This entry collects 16 tantalum vacancies. For each one I list the maximum shift of a host atom and outward shift of the neighbours, calculated in UPET at the PET-OMAD-S level.

| crystal | crystal structure | defect | max. shift of a host atom (Å) | mean outward shift of neighbours (Å) |
|---|---|---|---|---|
| TaWMo | I4mm | Ta vacancy, cell of 26 atoms | 0.0 | -0.014 |
| Ta4WMo5 | P4/mmm | Ta vacancy (site 2 of 2), cell of 39 atoms | 0.0 | -0.033 |
| ZrTa5C6 | P-3m1 | Ta vacancy (site 1 of 3), cell of 35 atoms | 0.1 | 0.041 |
| TaNb2WC2 | P3m1 | Ta vacancy, cell of 23 atoms | 0.1 | 0.026 |
| TiTa3Nb2N6 | Amm2 | Ta vacancy (site 3 of 3), cell of 23 atoms | 0.1 | 0.070 |
| Ta3V3B4 | P2/m | Ta vacancy (12-fold site), cell of 29 atoms | 0.1 | -0.013 |
| ZrTaC2 | R-3m | Ta vacancy, cell of 27 atoms | 0.1 | 0.084 |
| Ta2NbC3 | P-6m2 | Ta vacancy (site 1 of 3), cell of 35 atoms | 0.1 | 0.066 |
| TaSe2 | – | Ta vacancy, sheet, cell of 35 atoms | 0.1 | -0.107 |
| Ta3WMo3 | R3m | Ta vacancy (site 1 of 3), cell of 27 atoms | 0.1 | -0.024 |
| Ta6CN2 | P312 | Ta vacancy, cell of 26 atoms | 0.1 | 0.034 |
| Ti2TaNbSi4 | Pmmm | Ta vacancy, cell of 31 atoms | 0.2 | -0.010 |
| Ti3TaSi4 | Pmmm | Ta vacancy, cell of 31 atoms | 0.2 | -0.044 |
| Ta5Ge3 | I4/mcm | Ta vacancy (4-fold site), cell of 31 atoms | 0.2 | -0.211 |
| TaRuN | P4/nmm | Ta vacancy, cell of 23 atoms | 0.2 | 0.072 |
| TaNbC2 | P-6 | Ta vacancy (site 1 of 3), cell of 35 atoms | 0.7 | 0.266 |

The outward shift of the neighbours of the Ta vacancy in TaNbC2, 0.266 Å, is the largest outward shift of the neighbours here, while that of the Ta vacancy in Ta5Ge3, -0.211 Å, is the smallest outward shift of the neighbours. Sorting by the outward shift of the neighbours does not bring the maximum shift of a host atom into any recognisable order. Averaged over the 6 crystals that contain carbon, the outward shift of the neighbours is 0.086 Å. For the rest it is -0.031 Å.